Density, minimum optical phonon frequency and volume per atom for a set of crystals of four elements

The table lists density, minimum optical phonon frequency and volume per atom for 15 crystals of four elements, calculated with rigid-ion Morse in LAMMPS 22 Jul 2025.

<table>
<tr><th>crystal</th><th>structure</th><th>density (g/cm³)</th><th>min. optical phonon at Γ (cm⁻¹)</th><th>volume per atom (Å³)</th></tr>
<tr><td>Ba2SrSn3O9</td><td>P4/mmm</td><td>6.89</td><td>82</td><td>13.847</td></tr>
<tr><td>BaCaSn2O6</td><td>Pmm2</td><td>6.28</td><td>−63</td><td>13.500</td></tr>
<tr><td>SiGeSn2O8</td><td>Immm</td><td>6.23</td><td>−78</td><td>10.361</td></tr>
<tr><td>BaAl2SnO6</td><td>I-42m</td><td>6.16</td><td>−154</td><td>10.941</td></tr>
<tr><td>Zr2TiSnO8</td><td>I-42m</td><td>5.95</td><td>−65</td><td>11.085</td></tr>
<tr><td>SrAl2SnO6</td><td>R32</td><td>5.63</td><td>−171</td><td>10.512</td></tr>
<tr><td>BaCaZr2O6</td><td>I-42m</td><td>5.40</td><td>−76</td><td>14.027</td></tr>
<tr><td>SrZrAl2O6</td><td>R32</td><td>5.25</td><td>−228</td><td>10.398</td></tr>
<tr><td>TiSi2SnO8</td><td>Immm</td><td>4.99</td><td>−173</td><td>9.732</td></tr>
<tr><td>Sr3ZrTiO7</td><td>I4mm</td><td>4.97</td><td>72</td><td>14.323</td></tr>
<tr><td>TiSi2SnO8</td><td>Pmmm</td><td>4.95</td><td>−202</td><td>9.799</td></tr>
<tr><td>BaTiAl2O6</td><td>P2_1/m</td><td>4.30</td><td>−97</td><td>12.950</td></tr>
<tr><td>LiTiCrO4</td><td>Imma</td><td>3.81</td><td>129</td><td>10.625</td></tr>
<tr><td>Mg4SiSnO8</td><td>P3m1</td><td>3.79</td><td>−65</td><td>11.658</td></tr>
<tr><td>TiSiGeO6</td><td>P2</td><td>2.71</td><td>−37</td><td>16.624</td></tr>
</table>

On the whole, the minimum optical phonon frequency is higher for crystals whose volume per atom is larger. An exception: BaCaZr2O6 has a larger volume per atom than LiTiCrO4 (14.027 Å³ against 10.625 Å³), yet its minimum optical phonon frequency is lower (−76 cm⁻¹ against 129 cm⁻¹). With almost equal volumes per atom, 10.361 Å³ for SiGeSn2O8 and 10.398 Å³ for SrZrAl2O6, the two crystals still differ clearly in minimum optical phonon frequency: −78 cm⁻¹ against −228 cm⁻¹. LiTiCrO4 has the highest minimum optical phonon frequency in the table (129 cm⁻¹), and SrZrAl2O6 has the lowest minimum optical phonon frequency (−228 cm⁻¹). Read negative phonon frequencies in the table as imaginary ones. One of them is enough to show that this form of the structure is not stable.